## Crystals that contain selenium, band gap and mean nearest-neighbour distance

The table gives band gap and mean nearest-neighbour distance for 7 crystals that contain selenium, calculated with PBEsol in VASP. The mean atomic mass column follows directly from each formula.

| crystal | band gap (eV) | mean nearest-neighbour distance (Å) | mean atomic mass (u) |
|---|---|---|---|
| Nb3CrSe6 (P6_322) | 0.0 | 2.517 | 80.5 |
| Sn5TeSe2S2 (Imm2) | 0.0 | 2.899 | 94.3 |
| Zr5Sn3Se (P6_3/mcm) | 0.0 | 2.835 | 99.0 |
| V3P2Se3 (P-62m) | 0.0 | 2.427 | 56.5 |
| SnSe2O6 (Pa-3) | 2.9 | 1.763 | 41.4 |
| ZrPtPb3Se7 (I4mm) | 0.0 | 2.621 | 121.7 |
| HfPt2TeSe5 (Cm) | 0.0 | 2.543 | 121.2 |

- Mean atomic mass and mean nearest-neighbour distance tend to rise together in this table.
- An exception is ZrPtPb3Se7. Its mean atomic mass, 121.7 u, is higher than that of Sn5TeSe2S2, 94.3 u, but its mean nearest-neighbour distance, 2.621 Å, is smaller than the 2.899 Å of Sn5TeSe2S2.
- The mean nearest-neighbour distance is largest for Sn5TeSe2S2 and smallest for SnSe2O6.